### Results for crystals of space group P4/mmm: mean nearest-neighbour distance, density and formation energy

Here the calculated mean nearest-neighbour distance, density and formation energy are shown for 10 crystals of space group P4/mmm. The values come from PET-OMAD-S calculations carried out in UPET. The mean atomic mass follows from the formula of each crystal, so it is known before any calculation is run.

| crystal | mean atomic mass (u) | mean nearest-neighbour distance (Å) | density (g/cm³) | formation energy (eV/atom) |
|---|---|---|---|---|
| NbW3 | 161 | 2.76 | 16.62 | -0.031 |
| CdPbTe2 | 144 | 3.12 | 7.87 | -0.279 |
| CsSnICl2 | 90 | 3.05 | 3.99 | -1.335 |
| MgSnTeSe | 87 | 2.94 | 5.58 | -0.639 |
| Cs4SnPbCl12 | 71 | 2.76 | 3.80 | -1.492 |
| TiTaAl5Mo | 57 | 2.73 | 6.10 | -0.249 |
| MgSnS2 | 52 | 2.75 | 4.12 | -0.878 |
| LaMg4Si3 | 40 | 2.69 | 3.17 | -0.312 |
| Al3Cu | 36 | 2.64 | 4.11 | -0.088 |
| V2SiC | 35 | 2.25 | 5.15 | 0.151 |

The mean nearest-neighbour distance ranges from 2.25 Å for V2SiC to 3.12 Å for CdPbTe2. Across most of the table, the crystals with a higher mean atomic mass are also the ones with a larger mean nearest-neighbour distance. This does not hold for NbW3 and CsSnICl2. Although NbW3 has the higher mean atomic mass of the two (161 u against 90 u), its mean nearest-neighbour distance is smaller, at 2.76 Å against 3.05 Å.